Here are 12 silicon-doped crystals that contain arsenic, each with its change in volume per atom and distance to the site's neighbours as calculated using PBEsol in VASP 6.6.1.

```
crystal      crystal structure                                                               defect  change in volume (%)  mean distance to neighbours (Å)
K3As                  P6_3/mmc                                           Si-doped, cell of 24 atoms                  2.19                            3.633
Al4B3As6N                   Cm                                           Si-doped, cell of 42 atoms                  2.18                            2.405
Ga3In3As4P2                 Pm                                           Si-doped, cell of 24 atoms                  0.44                            2.497
AlGa2Sb2As                Imm2                                           Si-doped, cell of 30 atoms                  0.22                            2.547
KNaMg2As2                 Pmm2  Si-doped, −1.5% biaxial strain in the (100) plane, cell of 24 atoms                  0.20                            2.708
AlIn2As3                 I-4m2                                           Si-doped, cell of 30 atoms                  0.03                            2.505
Al2Ga3As2P3                R3m                                           Si-doped, cell of 30 atoms                 -0.26                            2.375
In5As4P                    R3m                                           Si-doped, cell of 30 atoms                 -0.48                            2.561
TaCd2SbAs4                Pmm2                                           Si-doped, cell of 32 atoms                 -0.83                            2.583
CdGeAsP                    R3m                                           Si-doped, cell of 28 atoms                 -1.04                            2.474
Ti4AlAsC2                P-6m2                                           Si-doped, cell of 32 atoms                 -1.10                            2.942
Na3AsS4                  I-43m                                           Si-doped, cell of 32 atoms                 -1.27                            2.139
```

Of all the crystals here, Si-doped K3As has the largest change in volume per atom, at 2.19 %, and Si-doped Na3AsS4 the smallest change in volume per atom, at -1.27 %. Plotting the change in volume per atom against the distance to the site's neighbours for these crystals would give a scatter with no clear trend. Si-doped Ga3In3As4P2 and Si-doped CdGeAsP have almost the same distance to the site's neighbours, 2.497 Å and 2.474 Å, yet their change in volume per atom differs clearly: 0.44 % against -1.04 %.